### Crystals that contain tin: minimum direct gap and formation energy

The values below are calculated, not measured. They give the minimum direct gap and formation energy of 9 crystals that contain tin, from LDA runs in GPAW. The calculations do not give the mean atomic mass. We obtain it from the formula.

| crystal | minimum direct gap (eV) | mean atomic mass (u) | formation energy (eV/atom) |
|---|---|---|---|
| Si14GeSn (P-42m) | 0.2 | 36.5 | 0.04 |
| HfSiGeSnO8 (P-1) | 2.3 | 43.8 | −2.63 |
| ZnSnO3 (C2/m) | 0.9 | 46.4 | −1.86 |
| MgSn2O4 (C2/m) | 1.1 | 46.5 | −2.01 |
| Sn3N4 (P31c) | 0.4 | 58.9 | 0.03 |
| Mg2SiSnAs4 (I-4) | 1.1 | 61.9 | −0.29 |
| Si2Ge3Sn (Imm2) | 0.5 | 65.5 | 0.04 |
| MoSn2 (P6_222) | 0.3 | 111.1 | 0.09 |
| TiPtSn (half-Heusler) | 1.6 | 120.6 | −0.87 |

Crystals with a larger minimum direct gap mostly have a lower formation energy. There are exceptions. Compare Mg2SiSnAs4 and ZnSnO3: minimum direct gap 1.1 eV and 0.9 eV, formation energy −0.29 eV/atom and −1.86 eV/atom. Here the crystal with the larger minimum direct gap has the higher formation energy, against the trend.

Of all crystals here, HfSiGeSnO8 has the largest minimum direct gap. Its value is 2.3 eV. The smallest minimum direct gap belongs to Si14GeSn, with 0.2 eV. The mean minimum direct gap is 1.4 eV for the 3 crystals that contain oxygen, and 0.7 eV for the rest.